**Table of density and lattice parameter a for crystals of space group Pm-3m that contain nitrogen**

The following density and lattice parameter a of 9 crystals of space group Pm-3m that contain nitrogen come from calculations I ran in VASP 6.6.1 with AM05.

| crystal | density (g/cm³) | a (Å) |
|---|---|---|
| Hf3TiN4 | 12.2 | 4.43 |
| CdNi3N | 9.2 | 3.80 |
| Zr3TiN4 | 7.0 | 4.48 |
| La3YN4 | 6.8 | 5.16 |
| LaY3N4 | 6.3 | 4.97 |
| TiCr3N4 | 6.2 | 4.12 |
| Ti4CN3 | 5.4 | 4.22 |
| Ti4C3N | 5.2 | 4.27 |
| Ca3SbN | 3.8 | 4.82 |

La3YN4 has the largest lattice parameter a in the table, at 5.16 Å, and CdNi3N the smallest, at 3.80 Å. In this set, knowing the density of a crystal tells little about its lattice parameter a. Averaged over the 5 crystals that contain titanium, the lattice parameter a is 4.30 Å. For the rest it is 4.69 Å.